## Elastic constant C11, elastic constant C13 and band gap of crystals that contain silicon

The table contains 7 crystals that contain silicon together with their elastic constant C11, elastic constant C13 and band gap, which were calculated with LDA in CP2K 2026.2.

```
crystal     structure  C11 (GPa)  C13 (GPa)  band gap (eV)
MgSiN2           P3m1      310.0         69           1.81
Si5C             P3m1      175.2         66           0.00
SiS2           P3_221       56.5         17           2.05
SiO2           rutile      446.8        187           5.68
ZnAl2SiAs4      I-42m      117.6         57           1.30
VSi2           P6_222      407.6         82           0.00
SiGe2Pb          P3m1      117.4         26           0.00
```

The order of the crystals by elastic constant C11 matched their order by elastic constant C13 without a single exception. The highest elastic constant C13 in the table was found for SiO2, at 187 GPa, while the lowest elastic constant C13 was that of SiS2, at 17 GPa.

Band gaps calculated with LDA are usually smaller than measured ones.